Properties of crystals of space group P-3m1 that contain tellurium: volume per atom and minimum optical phonon frequency

Using the unnamed code, the volume per atom and minimum optical phonon frequency of 6 crystals of space group P-3m1 that contain tellurium were calculated with r2SCAN+rVV10. The results are tabulated below.

| crystal | volume per atom (Å³) | min. optical phonon at Γ (cm⁻¹) |
|---|---|---|
| Ge2As2Te5 | 27.45 | -75 |
| PtSnTe4 | 28.07 | 29 |
| In2Ge2Te5 | 29.28 | 27 |
| Sc4GeTe7 | 29.45 | 16 |
| GeBi4Te7 | 33.47 | 12 |
| Pb2Bi2Te5 | 35.22 | 23 |

In these data, the minimum optical phonon frequency gives no clear indication of the volume per atom. PtSnTe4 shows the highest minimum optical phonon frequency of the table and Ge2As2Te5 the lowest. As is customary, imaginary phonon frequencies are reported here with a negative sign. A structure for which they appear is not stable in the form considered.